This section reports the density of states near the Fermi level and defect formation energy of 11 point defects in crystals that contain zinc. The values were calculated with GPAW, using PBEsol.

| crystal | crystal structure | defect | DOS within 0.4 eV of the Fermi level (states/eV per atom) | defect formation energy (eV) |
|---|---|---|---|---|
| SrZn2Sb2 | P-3m1 | Sr vacancy, cell of 29 atoms | 0.222 | 3.36 |
| Zn7Mo | Fm-3m | C interstitial, cell of 33 atoms | 0.254 | 1.80 |
| ScTaZnRe | F-43m | Sc-on-Re antisite, cell of 32 atoms | 0.711 | 1.75 |
| BaZn2As2 | I4/mmm | Zn vacancy, cell of 24 atoms | 0.284 | 1.34 |
| BaMg2Zn2Si3 | P-4m2 | Si vacancy (5-fold site), cell of 31 atoms | 0.220 | 1.26 |
| NaZnSb | P4/nmm | Na vacancy, −1.5% biaxial strain in the (001) plane, cell of 23 atoms | 0.178 | 1.04 |
| ZnAu | CsCl type | Zn-on-Au antisite, cell of 32 atoms | 0.231 | 0.97 |
| ZnCuSe2 | R3m | Se-on-Cu antisite, cell of 28 atoms | 0.372 | 0.88 |
| LuZnCuAs2 | P3m1 | Zn vacancy, cell of 29 atoms | 0.199 | 0.61 |
| Li6ZnAg | R-3m | Ag-on-Zn antisite, cell of 32 atoms | 0.407 | -0.23 |
| MgZn | P6_3/mmc | Zn-on-Mg antisite (6-fold site), cell of 36 atoms | 0.308 | -0.49 |

For the crystals listed here, the defect formation energy and the density of states near the Fermi level appear to be unrelated. The defect formation energies range from -0.49 eV for the Zn-on-Mg antisite in MgZn to 3.36 eV for the Sr vacancy in SrZn2Sb2.

Energies are given for neutral defects, with the pure elements as reference for the exchanged atoms.